This table contains calculated values of the maximum shift of a host atom and gap between filled and empty levels for 10 germanium vacancies in crystals that contain nitrogen. The calculations were made with r2SCAN in VASP 6.6.1.

```
crystal,crystal structure,defect,max. shift of a host atom (Å),gap between filled and empty levels (eV)
ZnGeN2,R-3m,"Ge vacancy, cell of 27 atoms",0.2,0.000
HfSi3Ge2N8,C2,"Ge vacancy, cell of 27 atoms",1.2,1.230
Si5Ge7N16,P1,"Ge vacancy (site 6 of 7), cell of 27 atoms",0.8,0.000
SiGe5N8,I-4,"Ge vacancy (site 1 of 2), cell of 27 atoms",0.1,0.665
Ge5SnN8,Pm,"Ge vacancy (site 4 of 5), cell of 27 atoms",0.4,0.461
Si2GeN4,P2_1/m,"Ge vacancy, cell of 27 atoms",0.2,0.396
HfSi2Ge2SnN8,P1,"Ge vacancy (site 1 of 2), cell of 27 atoms",0.9,0.571
Si3Ge2SnN8,C2,"Ge vacancy, cell of 27 atoms",0.4,0.603
Si3Ge3N8,P3,"Ge vacancy (site 1 of 2), cell of 27 atoms",0.2,0.225
Ge3N4,P31c,"Ge vacancy (site 1 of 2), cell of 27 atoms",0.5,0.000
```

No systematic connection between the gap between filled and empty levels and the maximum shift of a host atom can be made out from the values listed.